What follows are the calculated outward shift of the neighbours, maximum shift of a host atom and defect formation energy of 12 point defects in crystals that contain germanium. The method was PBE, and the program was GPAW.

| crystal | crystal structure | defect | mean outward shift of neighbours (Å) | max. shift of a host atom (Å) | defect formation energy (eV) |
|---|---|---|---|---|---|
| SiGe2 | P3m1 | Si vacancy (site 4 of 4), cell of 35 atoms | -0.233 | 0.33 | 2.4 |
| Ge7Pb | P3m1 | Pb vacancy, cell of 31 atoms | -0.656 | 0.78 | 1.4 |
| Si4Ge3C | P-43m | Si-on-Ge antisite, cell of 32 atoms | -0.043 | 0.04 | -0.1 |
| Si7Ge | P-43m | Si vacancy (next to 1 Ge and 3 Si), cell of 31 atoms | -0.116 | 0.29 | 3.5 |
| Si5Ge2C3 | Cm | Si vacancy (site 5 of 5), cell of 29 atoms | 0.036 | 1.83 | -0.1 |
| Si5Ge | P3m1 | Si vacancy (site 4 of 10), cell of 47 atoms | 0.416 | 0.68 | 2.8 |
| Si5Ge2Sn | R3m | Sn-on-Si antisite (site 1 of 5), cell of 32 atoms | 0.148 | 0.23 | 0.4 |
| Ge3As4 | P-43m | As vacancy, cell of 27 atoms | -0.293 | 0.30 | 1.6 |
| GeSnO4 | Pmn2_1 | O vacancy (next to 3 Ge), cell of 23 atoms | 0.013 | 0.14 | 4.2 |
| SiGe4 | C2/m | Si-on-Ge antisite (site 3 of 4), cell of 30 atoms | -0.045 | 0.05 | 0.1 |
| Si3Ge | P2/m | Si vacancy (next to 4 Si), cell of 31 atoms | -0.166 | 0.39 | 3.5 |
| RuGeS | Pmn2_1 | Ge vacancy, cell of 23 atoms | 0.073 | 0.12 | 3.0 |

Sorting the crystals by outward shift of the neighbours does not sort them by maximum shift of a host atom in any recognisable way. At the top of the maximum shift of a host atom scale sits the Si vacancy in Si5Ge2C3, with 1.83 Å. At the bottom sits the Si-on-Ge antisite in Si4Ge3C, with 0.04 Å.

No defect here is charged. Atoms added or removed are exchanged with the pure elements.